**Density of states near the Fermi level and work function across films with (10-10) faces that contain nitrogen**

For 10 films with (10-10) faces that contain nitrogen, the density of states near the Fermi level and work function were calculated with PBEsol, using Quantum ESPRESSO. The results are collected in the table that follows.

```
crystal	crystal structure	film	DOS within 0.2 eV of the Fermi level (states/eV per atom)	work function (eV)
HfTiN2(10-10)	P-3m1	3.6 Å	0.614	3.4
Re2N(10-10)	P6_3/mmc	9.8 Å	0.540	5.4
Ta2N(10-10)	P-31m	4.6 Å	0.719	3.8
Ti3Mo3C2N4(10-10)	–	7 Å, C at the surface	0.502	4.5
Nb2N(10-10)	P-31m	13.7 Å	0.629	3.9
Zr2MoN3(10-10)	–	8 Å, Mo at the surface	0.553	3.9
MoN(10-10)	NiAs type	10.0 Å	0.754	4.3
TaN(10-10)	P-62m	6.0 Å	0.538	3.7
Nb3MoN4(10-10)	–	10 Å, Mo at the surface	0.417	3.8
Ta3Mo2N5(10-10)	–	8 Å, Mo at the surface	0.580	4.4
```

Knowing the density of states near the Fermi level of one of these crystals says little about its work function. Similar densities of states near the Fermi level of 0.540 states/eV per atom and 0.538 states/eV per atom conceal a clear difference in work function between Re2N(10-10) and TaN(10-10): 5.4 eV compared with 3.7 eV. Of all the entries, Re2N(10-10) shows the largest work function and HfTiN2(10-10) the smallest: 5.4 eV against 3.4 eV.